Calculated change in volume per atom, density of states near the Fermi level and substitution energy in iodine-doped crystals

Here 8 iodine-doped crystals are listed with change in volume per atom, density of states near the Fermi level and substitution energy. These values were calculated in VASP 6.6.1 with PBE.

| crystal | crystal structure | defect | change in volume (%) | DOS within 0.4 eV of the Fermi level (states/eV per atom) | substitution energy (eV) |
|---|---|---|---|---|---|
| ScSe | I4/mmm | I-doped, −1.6% biaxial strain in the (001) plane, cell of 32 atoms | 0.96 | 0.6 | 2.660 |
| PdSe2 | Pa-3 | I-doped, cell of 24 atoms | 1.67 | 0.6 | 0.741 |
| SbAsTe2Se | C2 | I-doped, cell of 30 atoms | 5.52 | 0.5 | 0.081 |
| ZrTe | NiAs type | I-doped, cell of 36 atoms | 0.10 | 0.5 | 1.189 |
| PdPtTe2Se2 | Pm | I-doped, cell of 24 atoms | 1.31 | 0.4 | 0.438 |
| LaSe | rock salt | I-doped, cell of 32 atoms | 1.14 | 0.6 | 2.049 |
| Pd2Te2SeS | Pm | I-doped, cell of 24 atoms | 3.37 | 0.5 | 0.479 |
| TeS3 | Im-3m | I-doped, cell of 32 atoms | 1.71 | 0.6 | 0.567 |

The substitution energy ranges from 0.081 eV for I-doped SbAsTe2Se to 2.660 eV for I-doped ScSe. Where the change in volume per atom is larger, the substitution energy is usually lower. Compare I-doped TeS3 with I-doped PdPtTe2Se2. The change in volume per atom of I-doped TeS3 is larger: 1.71 % against 1.31 %. The substitution energy of I-doped TeS3 is higher: 0.567 eV against 0.438 eV. In the table, 5 crystals contain tellurium. Their mean substitution energy is 0.551 eV, against 1.817 eV for the rest.

The defects are neutral. Their energies refer to atoms exchanged with the pure elements.